The volume per atom, formation energy and shear modulus in this table came from SevenNet-0 calculations run in SevenNet 0.13.0, one for each of the 11 crystals that contain zirconium.

| crystal | structure | volume per atom (Å³) | formation energy (eV/atom) | shear modulus (GPa) |
|---|---|---|---|---|
| Ba3Zr2SnO9 | Cmmm | 15.2 | -2.94 | 86 |
| Ba8ZrHfO12 | R-3 | 19.1 | -2.87 | 37 |
| ZrGeO4 | P4/nbm | 10.7 | -2.50 | 70 |
| ZrTi2Pb3O9 | P4mm | 14.2 | -2.38 | 32 |
| Zr3HfS8 | Amm2 | 20.7 | -1.39 | 19 |
| ZrHfCo4Si4 | C2/m | 13.5 | -0.81 | 55 |
| ZrCoBC | P4/nmm | 10.8 | -0.64 | 68 |
| ZrHfTiMoSi8 | P2 | 15.1 | -0.56 | 48 |
| Zr3Au4 | R-3 | 20.0 | -0.53 | 18 |
| ZrTa2Ga9 | C2/m | 16.6 | -0.28 | 23 |
| Zr2V2WMo | C2/m | 17.7 | -0.14 | 20 |

Crystals whose volume per atom was larger usually had a shear modulus that was lower, with some exceptions. One exception was Ba3Zr2SnO9 against ZrHfCo4Si4. Ba3Zr2SnO9 had the larger volume per atom (15.2 Å³ against 13.5 Å³), yet its shear modulus was higher, 86 GPa against 55 GPa.